The rows hold 9 crystals that contain tin. Their minimum direct gap and volume per atom are calculated values, obtained with WC in SIESTA 5.4.2. The mean atomic mass is not a calculated result. It follows from the formula.

\begin{tabular}{lrrr}
\hline
crystal & minimum direct gap (eV) & mean atomic mass (u) & volume per atom (Å³) \\
\hline
GeSnTeSe (R3m) & 0.32 & 99 & 27.26 \\
CsSnF3 (cubic perovskite) & 1.35 & 62 & 20.68 \\
CsSnI3 (cubic perovskite) & 0.22 & 126 & 47.57 \\
SrZr2SnO6 (Pmm2) & 3.06 & 48 & 14.24 \\
Ba2SnO4 (I4/mmm) & 2.69 & 65 & 16.54 \\
SiSn (P6\_3mc) & 0.30 & 73 & 27.39 \\
CsSnBr3 (cubic perovskite) & 0.20 & 98 & 38.24 \\
SnPb5Te6 (C2/m) & 0.47 & 160 & 33.45 \\
NaSn2BiO6 (P4/mmm) & 2.07 & 57 & 13.53 \\
\hline
\end{tabular}

The minimum direct gap ranges from 0.20 eV for CsSnBr3 to 3.06 eV for SrZr2SnO6. Where the minimum direct gap is larger, the volume per atom is mostly smaller. Exceptions exist. Take CsSnI3: its minimum direct gap, 0.22 eV, is larger than that of CsSnBr3, 0.20 eV. Yet its volume per atom, 47.57 Å³, is larger than that of CsSnBr3, 38.24 Å³. Split the table. The 3 crystals that contain oxygen average 2.61 eV in minimum direct gap, the remaining ones 0.48 eV.